# Data brief: lattice parameter a and density of crystals of space group Pm-3m that contain selenium

This brief covers 14 crystals of space group Pm-3m that contain selenium. Their lattice parameter a and density were calculated with PBE, run in the unnamed plane-wave code. Mean atomic masses are taken from the formulae, not from the calculations.

```
crystal    a (Å)  density (g/cm³)  mean atomic mass (u)
Zn4Se3S   5.3072             5.89                    66
MgZn3Se4  5.4070             5.63                    67
Sc4Se3S   5.4152             4.69                    56
Zr4Se3S   5.4257             6.59                    79
Lu4SeS3   5.4517             8.97                   109
Mg3ZnSe4  5.4768             4.59                    57
Lu4Se3S   5.5782             9.27                   121
Ge4Se3S   5.6113             5.26                    70
Sn4Se3S   6.0043             5.71                    93
Sn3PbSe4  6.1054             6.42                   110
Sn4TeSe3  6.1502             5.99                   105
Pb4Se3S   6.1729             7.75                   137
SnPb3Se4  6.1819             7.42                   132
Sn4Te3Se  6.3271             6.14                   117
```

As a tendency, a larger lattice parameter a goes with a higher mean atomic mass. Compare Sn4TeSe3 with Lu4Se3S: the lattice parameter a is 6.1502 Å against 5.5782 Å, so larger for Sn4TeSe3, while the mean atomic mass of Sn4TeSe3 is lower, 105 u against 121 u. Another exception is Ge4Se3S. Although it has a larger lattice parameter a than Lu4SeS3 (5.6113 Å compared with 5.4517 Å), its mean atomic mass of 70 u is lower than the 109 u found for Lu4SeS3.